## Calculated change in volume per atom and maximum gap near the Fermi level of niobium-doped crystals

For 12 niobium-doped crystals, the change in volume per atom and maximum gap near the Fermi level were calculated with r2SCAN in VASP. The values are given below.

```json
[
  {"crystal": "HfS2", "crystal structure": "I-42d", "defect": "Nb-doped, cell of 30 atoms", "change in volume (%)": -1.885, "max. gap near the Fermi level (eV)": 2.01},
  {"crystal": "ScTaO4", "crystal structure": "P2/c", "defect": "Nb-doped, cell of 24 atoms", "change in volume (%)": -0.079, "max. gap near the Fermi level (eV)": 4.20},
  {"crystal": "TaCuS3", "crystal structure": "Pnma", "defect": "Nb-doped, cell of 40 atoms", "change in volume (%)": -0.059, "max. gap near the Fermi level (eV)": 0.57},
  {"crystal": "TaAlO4", "crystal structure": "I4_1md", "defect": "Nb-doped, cell of 36 atoms", "change in volume (%)": -0.038, "max. gap near the Fermi level (eV)": 2.94},
  {"crystal": "SrTa2O6", "crystal structure": "P4/mmm", "defect": "Nb-doped, cell of 36 atoms", "change in volume (%)": 0.003, "max. gap near the Fermi level (eV)": 2.46},
  {"crystal": "MgCdSn2O6", "crystal structure": "R3", "defect": "Nb-doped, cell of 40 atoms", "change in volume (%)": 0.501, "max. gap near the Fermi level (eV)": 2.50},
  {"crystal": "BaSrTi2O6", "crystal structure": "Amm2", "defect": "Nb-doped, cell of 40 atoms", "change in volume (%)": 0.592, "max. gap near the Fermi level (eV)": 2.28},
  {"crystal": "Na2WO4", "crystal structure": "spinel", "defect": "Nb-doped, cell of 28 atoms", "change in volume (%)": 0.928, "max. gap near the Fermi level (eV)": 5.15},
  {"crystal": "Na2MoO4", "crystal structure": "spinel", "defect": "Nb-doped, cell of 28 atoms", "change in volume (%)": 1.062, "max. gap near the Fermi level (eV)": 4.38},
  {"crystal": "HfTiO4", "crystal structure": "I4_1md", "defect": "Nb-doped, cell of 36 atoms", "change in volume (%)": 1.171, "max. gap near the Fermi level (eV)": 2.72},
  {"crystal": "MgWO4", "crystal structure": "P2/c", "defect": "Nb-doped, cell of 24 atoms", "change in volume (%)": 1.385, "max. gap near the Fermi level (eV)": 3.24},
  {"crystal": "TiGeO4", "crystal structure": "P-42_1m", "defect": "Nb-doped, cell of 24 atoms", "change in volume (%)": 1.878, "max. gap near the Fermi level (eV)": 1.75}
]
```

No tendency linking the change in volume per atom to the maximum gap near the Fermi level can be made out from these values.